# Crystals of space group I4/mmm: elastic constant C12, elastic constant C44 and volume per atom

For 9 crystals of space group I4/mmm, elastic constant C12, elastic constant C44 and volume per atom were computed at the PBEsol level with VASP, as listed below.

```
crystal   C12 (GPa)  C44 (GPa)  volume per atom (Å³)
Rb2PtH4        11.1          8                  20.3
Li3Ag          20.1         23                  16.1
SnPb2Se3       57.7         17                  27.7
Sc2AlN3        69.5        183                  10.4
Sc4AlN5        82.7        176                  10.7
Lu2InN3        84.8        128                  12.9
TaNb6         144.7         22                  17.5
ZrTi3H8       157.2         23                   7.5
CuPd3         183.1         88                  13.8
```

The elastic constant C44 is highest for Sc2AlN3 at 183 GPa and lowest for Rb2PtH4 at 8 GPa. A larger volume per atom tends to go with a lower elastic constant C44 in this set.

Lu2InN3 and ZrTi3H8 go against this: Lu2InN3 has the larger volume per atom (12.9 Å³ against 7.5 Å³), yet its elastic constant C44 is higher, 128 GPa against 23 GPa. The 3 crystals that contain nitrogen have a mean elastic constant C44 of 162 GPa, the others one of 30 GPa.